# Calculated maximum zone-centre phonon frequency without LO shift, lattice parameter c and minimum direct gap of crystals of space group I4/m

The table below gives the maximum zone-centre phonon frequency without LO shift, lattice parameter c and minimum direct gap of 10 crystals of space group I4/m. I calculated all values with LDA in the unnamed code.

| crystal | max. phonon at Γ, no LO shift (cm⁻¹) | c (Å) | minimum direct gap (eV) |
|---|---|---|---|
| Sr2HfSnO6 | 809.94 | 8.16 | 4.48 |
| Sr2ZrHfO6 | 827.31 | 8.24 | 3.89 |
| Sr2HfTiO6 | 839.26 | 7.99 | 2.86 |
| Sr2HfPbO6 | 763.25 | 8.33 | 2.66 |
| Ba2TaBiO6 | 782.64 | 8.59 | 2.57 |
| Sr2TaBiO6 | 794.37 | 8.49 | 2.52 |
| Ca2TaBiO6 | 823.02 | 8.34 | 2.34 |
| Sc2ZnSiO6 | 920.58 | 7.13 | 2.21 |
| TaPb2BiO6 | 782.63 | 8.53 | 1.73 |
| TaSn2BiO6 | 787.92 | 8.47 | 1.67 |

At 8.59 Å, the lattice parameter c of Ba2TaBiO6 is the largest in the set. The smallest lattice parameter c belongs to Sc2ZnSiO6, with 7.13 Å. Crystals with a larger lattice parameter c mostly have a lower maximum zone-centre phonon frequency without LO shift. Compared with Sr2HfPbO6, Sr2TaBiO6 has a larger lattice parameter c, 8.49 Å against 8.33 Å. Its maximum zone-centre phonon frequency without LO shift, however, is higher: 794.37 cm⁻¹ for Sr2TaBiO6 and 763.25 cm⁻¹ for Sr2HfPbO6. The lattice parameter c increases steadily along Ca2TaBiO6 8.34 Å, Sr2TaBiO6 8.49 Å, Ba2TaBiO6 8.59 Å, where only one element changes, descending one group.